This table gives formation energy and minimum direct gap for 11 crystals of space group R-3m. The values are not measured. They were calculated with r2SCAN+D3(BJ), using VASP.

```
crystal,formation energy (eV/atom),minimum direct gap (eV)
La2GeI2,-1.656,0.6
PdPt3S8,-0.448,0.7
InTe,-0.447,0.7
La2GeBr2,-1.871,0.7
La2GeCl2,-2.001,0.7
LiSbSe2,-0.734,0.9
Mg4SiGe,-0.277,1.2
La2Te2S,-1.900,1.5
LiAuCl2,-0.971,2.0
Cd2I3Cl,-1.041,2.4
Zn3CdCl8,-1.356,4.7
```

The formation energy is highest for Mg4SiGe, at -0.277 eV/atom, and lowest for La2GeCl2, at -2.001 eV/atom. Knowing the minimum direct gap of a crystal in this table does not tell us much about its formation energy. If we take the 4 crystals that contain lanthanum, their average formation energy is -1.857 eV/atom. The remaining crystals average -0.753 eV/atom.